Listed below are the change in volume per atom, density of states near the Fermi level and distance to the site's neighbours of 9 point defects in crystals that contain copper, as calculated with r2SCAN in VASP.

| crystal | crystal structure | defect | change in volume (%) | DOS within 0.4 eV of the Fermi level (states/eV per atom) | mean distance to neighbours (Å) |
|---|---|---|---|---|---|
| KCu4Se3 | P4/mmm | Hf-doped, cell of 32 atoms | -6.7 | 0.23 | 3.0299 |
| Cu2NF | P-4m2 | 25% O | -3.1 | 0.35 | 2.0239 |
| ZrCuSi2 | P4/nmm | 12.5% Ta | -1.5 | 0.29 | 2.8260 |
| In2Cu3Ag3 | Pmm2 | 25% Cd | -0.4 | 0.28 | 2.8365 |
| SrCu4As2 | R-3m | 12.5% Si | -0.1 | 0.23 | 2.6968 |
| Cu2Ru3Mo | P-6m2 | 8.33% Au | 1.1 | 0.93 | 2.7256 |
| NiCuSb2 | P-3m1 | 11.1% Al | 1.9 | 0.38 | 2.7139 |
| SrGaCu2 | R-3m | 25% Cd | 2.8 | 0.44 | 2.5991 |
| KCu4S3 | P4/mmm | I-doped, cell of 32 atoms | 4.5 | 0.41 | 2.9268 |

Sorting by density of states near the Fermi level brings out a trend: the change in volume per atom is mostly larger where the density of states near the Fermi level is higher, even if not in every case. One exception is Cu2NF with 25% O: its density of states near the Fermi level is higher than that of SrCu4As2 with 12.5% Si (0.35 states/eV per atom against 0.23 states/eV per atom), yet its change in volume per atom is smaller, at -3.1 % against -0.1 %.